Using VASP at the PBEsol level, we have calculated the defect formation energy and maximum gap near the Fermi level of 17 sulfur vacancies, and the table below sets them side by side.

```
crystal,crystal structure,defect,defect formation energy (eV),max. gap near the Fermi level (eV)
HfNbS4,–,"S vacancy (next to 2 Hf and 1 Nb), sheet, cell of 35 atoms",2.345,0.4
ZnCdSeS,Pmm2,"S vacancy, +0.75% biaxial strain in the (100) plane, cell of 31 atoms",2.879,1.5
MgZn3HgS5,R3m,"S vacancy (next to 3 Hg and 1 Zn), cell of 29 atoms",0.954,1.7
ZrHfSO3,Pmm2,"S vacancy, cell of 23 atoms",4.170,1.6
GeS2,I-42d,"S vacancy, cell of 29 atoms",0.829,1.8
Mo3Se2S4,–,"S vacancy (site 2 of 4), sheet, cell of 26 atoms",2.939,1.0
Zn2SeS,Cm,"S vacancy (site 1 of 3), cell of 35 atoms",3.617,1.9
Zn2BeCd3S6,P3m1,"S vacancy (site 5 of 6), cell of 35 atoms",2.074,1.3
MgS,P6_3mc,"S vacancy (site 2 of 4), cell of 47 atoms",1.365,2.0
Zn2CdHgS4,Cm,"S vacancy (next to 3 Cd and 1 Zn), +1% biaxial strain in the (10-10) plane, cell of 31 atoms",2.415,1.0
Mg3Zn2S5,I4/mmm,"S vacancy (next to 5 Mg and 1 Zn), cell of 49 atoms",3.269,0.4
Na6S2ClO8F,Fm-3m,"S vacancy, cell of 35 atoms",14.277,2.1
ZnCd3SeS3,Ima2,"S vacancy (site 2 of 2), cell of 31 atoms",2.676,1.3
Zn6TeSe3S2,Pm,"S vacancy (site 2 of 2), cell of 23 atoms",3.695,0.9
In2Cu2SeS3,C2,"S vacancy (site 1 of 2), cell of 31 atoms",1.988,0.4
Cd2SeS,P-4m2,"S vacancy, +3% biaxial strain in the (001) plane, cell of 31 atoms",2.752,1.3
Mg4CdS5,R3m,"S vacancy (site 4 of 5), cell of 29 atoms",3.526,2.2
```

Setting the maximum gap near the Fermi level beside the defect formation energy, we see no recognizable trend in the values of this table.

The defects considered here are neutral, and their energies refer to atoms exchanged with the pure elements.